I calculated the maximum zone-centre phonon frequency without LO shift and transverse speed of sound of 14 crystals of space group R-3m with PET-MAD-S 1.6 in UPET 0.3.1, and the results are in the table below.

```
crystal     max. phonon at Γ, no LO shift (cm⁻¹)  transverse speed of sound (km/s)
In2TeS                                       134                              1.83
ZnSnSe2                                      162                              1.91
Ac4LiHgGe2                                   253                              0.94
Mg5Te3Se2                                    302                              2.79
K4ZnAs2                                      334                              1.94
Zr2SeC                                       546                              3.81
MoGeO2                                       549                              2.92
Zr5CN4                                       554                              4.49
Hf5C2N3                                      605                              3.41
Ta2GeC                                       629                              2.25
YTaC2                                        647                              3.93
ScVN2                                        650                              5.54
V2GaC                                        699                              4.01
TaAlC2                                       812                              4.30
```

On the whole, the transverse speed of sound tends to be higher where the maximum zone-centre phonon frequency without LO shift is higher. This does not hold for Ta2GeC and Zr2SeC. Although Ta2GeC has a higher maximum zone-centre phonon frequency without LO shift, 629 cm⁻¹ against 546 cm⁻¹, its transverse speed of sound of 2.25 km/s is lower than the 3.81 km/s of Zr2SeC.